## Point defects in crystals that contain selenium compared by maximum shift of a host atom, defect formation energy and outward shift of the neighbours

None of the values below were measured. The maximum shift of a host atom, defect formation energy and outward shift of the neighbours of these 18 point defects in crystals that contain selenium were calculated with LDA in CP2K.

| crystal | crystal structure | defect | max. shift of a host atom (Å) | defect formation energy (eV) | mean outward shift of neighbours (Å) |
|---|---|---|---|---|---|
| ZrSnSe2S2 | Pm | S vacancy (next to 1 Sn and 2 Zr), cell of 23 atoms | 0.5 | 1.77 | 0.360 |
| TiMoSe4 | P-6m2 | Se vacancy (next to 3 Ti), cell of 23 atoms | 0.6 | 1.57 | 0.254 |
| Ti2Se3S | P3m1 | Se vacancy (site 2 of 3), cell of 23 atoms | 0.1 | 2.85 | 0.122 |
| In2Cu2SeS3 | C2 | Se-on-S antisite (site 2 of 2), cell of 32 atoms | 0.2 | 0.45 | 0.103 |
| CdHgTeSe | Pmm2 | Te-on-Hg antisite, cell of 32 atoms | 0.5 | 1.92 | 0.094 |
| Ga3InSe4 | P3m1 | Ga-on-Se antisite (site 3 of 4), cell of 32 atoms | 0.1 | 2.77 | 0.075 |
| Sn4Se3S5 | P3m1 | Sn-on-Se antisite (site 3 of 3), cell of 36 atoms | 0.6 | 1.15 | 0.070 |
| Sb6Te7Se2 | C2/m | Sb vacancy (site 2 of 2), cell of 29 atoms | 0.2 | 1.64 | 0.028 |
| Sn2SeS3 | P3m1 | S vacancy (site 1 of 3), cell of 23 atoms | 0.6 | 1.89 | 0.027 |
| Sn2Te2SeS | P3m1 | Sn-on-Te antisite (site 2 of 2), cell of 24 atoms | 0.2 | −0.01 | 0.023 |
| Ga4TeSeS2 | R3m | S-on-Se antisite, cell of 32 atoms | 0.0 | −0.36 | −0.038 |
| BiSbTeSe2 | – | Se vacancy (next to 2 Bi and 1 Sb), sheet, cell of 19 atoms | 0.1 | 1.29 | −0.049 |
| Al2TeSe | – | Se-on-Te antisite, sheet, cell of 36 atoms | 0.1 | −0.84 | −0.069 |
| Pb5TeSe4 | R-3m | Se-on-Pb antisite (site 1 of 3), cell of 30 atoms | 0.3 | 1.99 | −0.076 |
| MoTeSe | Cm | Te vacancy (site 1 of 4), cell of 23 atoms | 0.2 | 2.30 | −0.087 |
| Bi4Se3 | R-3m | Bi vacancy (next to 3 Bi and 3 Se), cell of 27 atoms | 0.2 | 1.16 | −0.098 |
| Mo2TeSe2S | P3m1 | Mo-on-S antisite, cell of 24 atoms | 0.2 | 5.57 | −0.117 |
| Cd4Te2SeS | Pmm2 | S vacancy, cell of 31 atoms | 0.8 | 2.72 | −0.239 |

Whatever connection there may be between outward shift of the neighbours and defect formation energy, it does not show up in these numbers.

Each defect is neutral, and its energy assumes that atoms are exchanged with the pure elements.